### Elastic constant C33, Young's modulus and minimum optical phonon frequency for a set of crystals of space group I-4m2

For 10 crystals of space group I-4m2, the elastic constant C33, Young's modulus and minimum optical phonon frequency given here were calculated with PBE, using SIESTA. The column giving the mean atomic mass follows from the formula and therefore carries no computational uncertainty.

```json
[
  {"crystal": "GaTlF4", "C33 (GPa)": 24, "Young's modulus (GPa)": 14, "min. optical phonon at Γ (cm⁻¹)": -60, "mean atomic mass (u)": 58.3},
  {"crystal": "AlIn2AsP2", "C33 (GPa)": 90, "Young's modulus (GPa)": 84, "min. optical phonon at Γ (cm⁻¹)": 55, "mean atomic mass (u)": 65.6},
  {"crystal": "AlIn2As3", "C33 (GPa)": 79, "Young's modulus (GPa)": 74, "min. optical phonon at Γ (cm⁻¹)": 51, "mean atomic mass (u)": 80.2},
  {"crystal": "Si4SnC5", "C33 (GPa)": 322, "Young's modulus (GPa)": 358, "min. optical phonon at Γ (cm⁻¹)": 139, "mean atomic mass (u)": 29.1},
  {"crystal": "Zn4CdS5", "C33 (GPa)": 101, "Young's modulus (GPa)": 73, "min. optical phonon at Γ (cm⁻¹)": 48, "mean atomic mass (u)": 53.4},
  {"crystal": "CsGaF4", "C33 (GPa)": 21, "Young's modulus (GPa)": 15, "min. optical phonon at Γ (cm⁻¹)": -31, "mean atomic mass (u)": 46.4},
  {"crystal": "CdHg4Te5", "C33 (GPa)": 49, "Young's modulus (GPa)": 39, "min. optical phonon at Γ (cm⁻¹)": 22, "mean atomic mass (u)": 155.3},
  {"crystal": "HfSi2SnO8", "C33 (GPa)": 427, "Young's modulus (GPa)": 236, "min. optical phonon at Γ (cm⁻¹)": 120, "mean atomic mass (u)": 40.1},
  {"crystal": "Cd2HgTe3", "C33 (GPa)": 49, "Young's modulus (GPa)": 33, "min. optical phonon at Γ (cm⁻¹)": 30, "mean atomic mass (u)": 134.7},
  {"crystal": "Al3As2P", "C33 (GPa)": 109, "Young's modulus (GPa)": 105, "min. optical phonon at Γ (cm⁻¹)": 93, "mean atomic mass (u)": 43.6}
]
```

The highest Young's modulus in the table belongs to Si4SnC5 (358 GPa), the lowest to GaTlF4 (14 GPa). Taken as a whole, the data suggest that a higher Young's modulus is usually accompanied by a higher minimum optical phonon frequency. CdHg4Te5 and Cd2HgTe3 illustrate that the relation is not strict: CdHg4Te5 has the higher Young's modulus of the two (39 GPa against 33 GPa), yet the lower minimum optical phonon frequency (22 cm⁻¹ against 30 cm⁻¹). An imaginary phonon frequency is shown in the table as a negative value. Such a frequency indicates that the structure does not represent a stable form.